Given below are formation energy and band gap of 8 crystals that contain magnesium, as calculated with PBE using CP2K. It is not shown by calculations of this kind that all these crystals can be made. Some have only been described on paper.

| crystal | structure | formation energy (eV/atom) | band gap (eV) |
|---|---|---|---|
| Sr2MgNb2PbO9 | P-3m1 | -2.623 | 2.9 |
| MgZnO2 | P4/nmm | -1.940 | 1.8 |
| MgZn2O3 | P2_1/m | -1.717 | 1.6 |
| MgZn3O4 | R3m | -1.673 | 1.0 |
| MgTiIn2N4 | P-6m2 | -0.368 | 0.3 |
| Mg2Zn2AgAu | P-6m2 | -0.266 | 0.0 |
| LaMg2 | cubic Laves | -0.152 | 0.0 |
| MgZn5Bi4 | P-42m | 0.203 | 0.0 |

A mean band gap of 1.8 eV is found for the 4 crystals that contain oxygen, against 0.1 eV for the rest. A higher formation energy mostly goes with a smaller band gap here.